## Shear modulus, bulk modulus and elastic constant C44 in crystals that contain tantalum

This table covers 6 crystals that contain tantalum. It gives their shear modulus, bulk modulus and elastic constant C44, calculated with HSE06. The program was the unnamed code.

| crystal | shear modulus (GPa) | bulk modulus (GPa) | C44 (GPa) |
|---|---|---|---|
| TaN (rock salt) | 132 | 367 | 65 |
| TaAgO3 (cubic perovskite) | 105 | 227 | 73 |
| LiTaO3 (cubic perovskite) | 116 | 219 | 76 |
| NaTaO3 (cubic perovskite) | 124 | 217 | 88 |
| KTaO3 (cubic perovskite) | 137 | 212 | 110 |
| TaAs (rock salt) | 61 | 174 | 22 |

In most cases a higher shear modulus goes with a higher elastic constant C44. This is a tendency, not a law. An exception: TaN has a higher shear modulus than LiTaO3 (132 GPa against 116 GPa). Its elastic constant C44 is lower all the same (65 GPa against 76 GPa). Series: LiTaO3 76 GPa, NaTaO3 88 GPa, KTaO3 110 GPa. One element is replaced by the next one down its group. Each time the elastic constant C44 grows.